### Mean nearest-neighbour distance, surface energy, ionisation energy and minimum direct gap: values for films that contain gallium

The table below gives the mean nearest-neighbour distance, surface energy, ionisation energy and minimum direct gap of 9 films that contain gallium, all calculated with PBE in GPAW.

```
crystal          crystal structure    film  mean nearest-neighbour distance (Å)  surface energy (J/m²)  ionisation energy (eV)  minimum direct gap (eV)
GaInSb2(11-20)                 R3m   9.1 Å                                 2.73                  0.362                     4.6                    0.776
Ga3SbAs2(11-20)               P3m1   8.4 Å                                 2.52                  0.460                     4.8                    0.969
Ga2SbAs(11-20)                P3m1   4.2 Å                                 2.49                  0.336                     5.3                    1.541
Al2GaSbAs2(100)              I-4m2   4.2 Å                                 2.47                  0.476                     5.1                    1.194
GaAlAs2(100)                Pmn2_1   4.1 Å                                 2.43                  0.481                     5.6                    1.956
Ga2AsP(100)                 Pmn2_1   7.9 Å                                 2.40                  0.625                     5.2                    1.285
LiGaSe2(11-20)                 R3m  12.2 Å                                 2.39                  0.187                     5.6                    0.927
AlGaS3(100)                   C2/m  15.1 Å                                 2.33                  0.153                     6.2                    1.672
LiGaS2(110)                  I-42d   8.0 Å                                 2.29                  0.483                     6.3                    2.760
```

Of the crystals listed, GaInSb2(11-20) has the largest mean nearest-neighbour distance, at 2.73 Å, and LiGaS2(110) the smallest, at 2.29 Å. As a rule, though not without exceptions, the crystals whose mean nearest-neighbour distance is larger have the lower ionisation energy. Compared with Al2GaSbAs2(100), Ga2SbAs(11-20) has the larger mean nearest-neighbour distance (2.49 Å against 2.47 Å) and yet the higher ionisation energy (5.3 eV against 5.1 eV).